For each of 6 crystals that contain tantalum, we calculated the elastic constant C12 and formation energy with PET-OMAD-S, using UPET 0.3.1.

| crystal | C12 (GPa) | formation energy (eV/atom) |
|---|---|---|
| TaAgPtRu (F-43m) | 253 | −0.095 |
| TiTaVC3 (I4mm) | 213 | −0.725 |
| Ta4NbWC6 (P3m1) | 191 | −0.533 |
| Zr2Ta2SiC3 (R3m) | 115 | −0.760 |
| TaNbRh6 (P4/mmm) | 110 | −0.588 |
| TaSiGe2 (P-4m2) | 49 | 0.656 |

The highest elastic constant C12 in the table, 253 GPa, is found for TaAgPtRu. At the other end, TaSiGe2 has the lowest elastic constant C12, 49 GPa. No clear relation between elastic constant C12 and formation energy shows up in this table.